# Calculated band gap, melting point and effective electron mass for crystals of three elements

This table holds the band gap, melting point and effective electron mass of 9 crystals of three elements, calculated with r2SCAN in VASP 6.6.1. Melting points come from a machine-learned potential, with a correction to r2SCAN.

| crystal | band gap (eV) | melting point (K) | electron mass (mₑ) |
|---|---|---|---|
| YTlS2 (R-3m) | 1.78 | 1509.3 | 1.018 |
| AlAgS2 (I-42d) | 2.50 | 1346.3 | 0.242 |
| NaBiSe2 (R-3m) | 1.47 | 1140.2 | 0.197 |
| GaAgSe2 (I-42d) | 0.81 | 1111.6 | 0.095 |
| TlBiSe2 (R-3m) | 0.46 | 1006.6 | 0.135 |
| InTlS2 (R-3m) | 0.98 | 1006.0 | 0.258 |
| AlAgTe2 (I-42d) | 1.68 | 992.7 | 0.139 |
| LiInTe2 (I-42d) | 1.92 | 980.4 | 0.250 |
| Tl3AsSe3 (R3m) | 1.00 | 593.1 | 0.345 |

Set side by side, the band gaps and melting points of these crystals show no clear pattern.